This table lists the mean nearest-neighbour distance, minimum direct gap and density of 10 crystals that contain arsenic, as calculated with LAK in VASP 6.6.1.

| crystal | structure | mean nearest-neighbour distance (Å) | minimum direct gap (eV) | density (g/cm³) |
|---|---|---|---|---|
| PtAs2 | Pa-3 | 2.4716 | 1.0 | 10.2 |
| CaCd2As2 | P-3m1 | 2.8311 | 1.0 | 5.4 |
| In4As3P | R3m | 2.6488 | 0.4 | 5.1 |
| Ga4SbAs3 | P6_3mc | 2.5310 | 0.5 | 5.1 |
| BAs | zinc blende | 2.0913 | 3.6 | 5.1 |
| GaAs | R-3m | 2.4904 | 0.9 | 4.9 |
| In2AsP | R3m | 2.6212 | 0.6 | 4.9 |
| AlIn2As3 | I-4m2 | 2.5939 | 0.9 | 4.8 |
| AlInAs2 | P-4m2 | 2.5459 | 1.4 | 4.6 |
| BaCaMg4As4 | P2/m | 2.7750 | 1.8 | 3.7 |

Of all entries, CaCd2As2 has the largest mean nearest-neighbour distance, at 2.8311 Å, and BAs the smallest, at 2.0913 Å. There is no clear link between mean nearest-neighbour distance and density among these crystals.